**Computed density, mean nearest-neighbour distance and formation energy for a set of crystals of space group Pm that contain selenium**

We calculated the density, mean nearest-neighbour distance and formation energy of 18 crystals of space group Pm that contain selenium at the PBEsol level with the unnamed plane-wave code. The values are listed in the table below. The mean atomic mass listed in the table is not a calculated quantity but follows directly from the chemical formula.

```
crystal        density (g/cm³)  mean atomic mass (u)  mean nearest-neighbour distance (Å)  formation energy (eV/atom)
Li2SeC2SN2                1.69                 22.12                                 1.50                      -0.267
Cu2SeC2SN2                3.38                 36.27                                 1.49                       0.233
Sr2SeSO6                  4.39                 38.23                                 1.82                      -2.121
Ag2SeC2SN2                3.41                 47.35                                 1.56                       0.329
Au2SeC2SN2                4.92                 69.63                                 1.52                       0.485
In4SeS3                   5.54                 79.30                                 2.54                      -0.521
Ge5SnSe6                  5.79                 79.64                                 2.67                      -0.271
Sc4Te3Se3                 5.77                 79.95                                 2.79                      -1.389
Ga4Te3Se3                 5.32                 89.86                                 2.50                      -0.334
Fe2Te3Se                  8.23                 95.58                                 2.45                      -0.279
Cd4Te2SeS                 5.62                101.98                                 2.62                      -0.457
Zn2CdHgTe2Se2             6.33                107.11                                 2.54                      -0.412
Sn2Pb6Se5S3               7.62                123.23                                 2.94                      -0.518
Sn2Pb6TeSe5S2             7.67                129.20                                 2.94                      -0.479
PdPt3TeSe3                9.76                132.02                                 2.45                      -0.227
Sn2Pb6Te2Se5S             7.71                135.17                                 2.95                      -0.453
MnPb3Te2Se2               7.52                136.21                                 2.82                      -0.300
CuPb3Te2Se2               7.82                137.29                                 2.74                      -0.244
```

The values of mean nearest-neighbour distance span the interval between 1.49 Å, for Cu2SeC2SN2, and 2.95 Å, for Sn2Pb6Te2Se5S. On the whole, the mean atomic mass tends to be higher where the mean nearest-neighbour distance is larger. The trend does not hold for Sc4Te3Se3 and PdPt3TeSe3. The mean nearest-neighbour distance is larger for Sc4Te3Se3 (2.79 Å) than for PdPt3TeSe3 (2.45 Å), but the mean atomic mass of Sc4Te3Se3, 79.95 u, is lower than the 132.02 u of PdPt3TeSe3.